### Point defects in crystals that contain oxygen: maximum gap near the Fermi level, defect formation energy and maximum shift of a host atom

Take 9 point defects in crystals that contain oxygen. Their maximum gap near the Fermi level, defect formation energy and maximum shift of a host atom were worked out with LDA in Quantum ESPRESSO, and that is what the table shows.

| crystal | crystal structure | defect | max. gap near the Fermi level (eV) | defect formation energy (eV) | max. shift of a host atom (Å) |
|---|---|---|---|---|---|
| SiO2 | P4_12_12 | O vacancy, cell of 23 atoms | 5.5 | 5.61 | 1.04 |
| LiGaO2 | R-3m | H interstitial, cell of 29 atoms | 4.1 | 3.04 | 0.29 |
| ZrO2 | P4_2/nmc | Zr vacancy, cell of 23 atoms | 3.4 | 5.89 | 0.22 |
| MgGa2O4 | spinel | H interstitial, cell of 29 atoms | 3.3 | 2.72 | 0.31 |
| HfO2 | P4_2/nmc | Hf interstitial, cell of 25 atoms | 2.1 | 15.96 | 0.23 |
| K3TaSb2O9 | P-3m1 | Sb vacancy, cell of 29 atoms | 2.0 | 13.64 | 0.14 |
| BaTiO3 | cubic perovskite | Ba vacancy, cell of 39 atoms | 1.9 | 9.51 | 0.06 |
| Mg2ZnO3 | P-3m1 | O vacancy (next to 6 Mg), +1.2% biaxial strain in the (0001) plane, cell of 23 atoms | 1.2 | 7.32 | 0.02 |
| ScNbPb2O6 | Amm2 | Nb interstitial, cell of 31 atoms | 0.3 | 2.97 | 0.64 |

If you run down the column, the Hf interstitial in HfO2 has the highest defect formation energy at 15.96 eV, and the H interstitial in MgGa2O4 has the lowest at 2.72 eV. If you sort by maximum shift of a host atom, the defect formation energies tend to drop as you go, so a larger maximum shift of a host atom mostly goes with a lower defect formation energy. The tendency does not hold for every pair. The Hf interstitial in HfO2 has the larger maximum shift of a host atom (0.23 Å against 0.02 Å for the O vacancy in Mg2ZnO3), yet its defect formation energy of 15.96 eV is higher than that of the O vacancy in Mg2ZnO3, at 7.32 eV. Comparing the O vacancy in SiO2 with the H interstitial in MgGa2O4 gives another case that breaks the pattern, since the O vacancy in SiO2 has the larger maximum shift of a host atom, 1.04 Å compared with 0.31 Å, and yet its defect formation energy of 5.61 eV is higher than the 2.72 eV of the H interstitial in MgGa2O4. These are neutral defects, and each energy is for atoms exchanged with the pure elements.